Point defects in crystals that contain silicon, calculated distance to the site's neighbours, change in volume per atom and density of states near the Fermi level

This table holds calculated values of the distance to the site's neighbours, change in volume per atom and density of states near the Fermi level for 11 point defects in crystals that contain silicon. All calculations used PBEsol and were run in VASP 6.6.1.

| crystal | crystal structure | defect | mean distance to neighbours (Å) | change in volume (%) | DOS within 0.4 eV of the Fermi level (states/eV per atom) |
|---|---|---|---|---|---|
| Co2NiRuSi8 | P4/mmm | Al-doped, cell of 24 atoms | 2.5512 | 4.0 | 0.3 |
| VCrSiC | R3m | 25% Ta | 2.1225 | 3.6 | 0.9 |
| TaSiC2 | P3m1 | 6.25% As | 2.3852 | 3.5 | 0.3 |
| CoSi2 | R-3m | Al-doped, −2.25% biaxial strain in the (111) plane, cell of 24 atoms | 2.4558 | 2.3 | 0.3 |
| Co2PdPtSi4 | Pm | Au-doped, cell of 32 atoms | 2.6182 | 2.2 | 0.3 |
| Ir4Si3Ge | Pmc2_1 | 16.7% As | 2.5912 | 2.0 | 0.4 |
| Ti3WSi8 | Amm2 | In-doped, cell of 36 atoms | 2.6285 | 1.7 | 0.4 |
| Si7Ge4C3 | Imm2 | 14.3% Ga | 2.0701 | 0.8 | 0.2 |
| CeMo2Si2C | Cmmm | La-doped, +1% biaxial strain in the (110) plane, cell of 24 atoms | 2.7152 | 0.4 | 0.9 |
| CaIn2Si2 | P4mm | 12.5% Pb | 3.3066 | -0.1 | 0.2 |
| CaSi | Cmcm | Sc-doped, cell of 32 atoms | 3.3741 | -1.8 | 0.5 |

The change in volume per atom ranges from -1.8 % for Sc-doped CaSi to 4.0 % for Al-doped Co2NiRuSi8. As a rule, the change in volume per atom tends to be smaller where the distance to the site's neighbours is larger. An example that does not fit is Al-doped Co2NiRuSi8, whose distance to the site's neighbours (2.5512 Å) is larger than that of Si7Ge4C3 with 14.3% Ga (2.0701 Å), although its change in volume per atom (4.0 %) is larger than that of Si7Ge4C3 with 14.3% Ga (0.8 %). If we take only the 3 crystals that contain cobalt, the mean change in volume per atom is 2.8 %, compared with 1.3 % for the remaining ones.